I ran HSE06 calculations in the unnamed plane-wave code for 10 indium-doped crystals, and the table collects their gap between filled and empty levels, distance to the site's neighbours and change in volume per atom.

```
crystal     crystal structure                      defect  gap between filled and empty levels (eV)  mean distance to neighbours (Å)  change in volume (%)
Zn2GeSnAs4                I-4  In-doped, cell of 40 atoms                                       0.0                             2.61                  −0.1
SrLu2O4                  Cmcm  In-doped, cell of 28 atoms                                       1.0                             2.63                   0.3
Sc4C3                   I-43d  In-doped, cell of 28 atoms                                       1.1                             2.27                   0.5
ZrO2                   P2_1/c  In-doped, cell of 48 atoms                                       1.9                             2.23                   0.6
MgTe                      R3m  In-doped, cell of 42 atoms                                       0.4                             2.99                   1.1
Al4C3                    R-3m  In-doped, cell of 63 atoms                                       2.2                             2.06                   1.2
HgSe              zinc blende  In-doped, cell of 32 atoms                                       0.0                             2.64                   1.2
LiTaO3                    R3c  In-doped, cell of 40 atoms                                       1.2                             2.11                   1.8
BaSi2                  P4_332  In-doped, cell of 24 atoms                                       0.0                             2.64                   2.6
MgGeN2                 Pna2_1  In-doped, cell of 32 atoms                                       0.6                             2.11                   2.9
```

Mean gap between filled and empty levels: 1.4 eV for the 3 crystals that contain oxygen, 0.6 eV for all others. Crystals with a larger gap between filled and empty levels mostly have a smaller distance to the site's neighbours, though not in every case. One case against the trend: for In-doped Sc4C3 the gap between filled and empty levels is 1.1 eV and the distance to the site's neighbours is 2.27 Å, for In-doped MgGeN2 the gap between filled and empty levels is 0.6 eV and the distance to the site's neighbours is 2.11 Å. The larger gap between filled and empty levels here comes with the larger distance to the site's neighbours.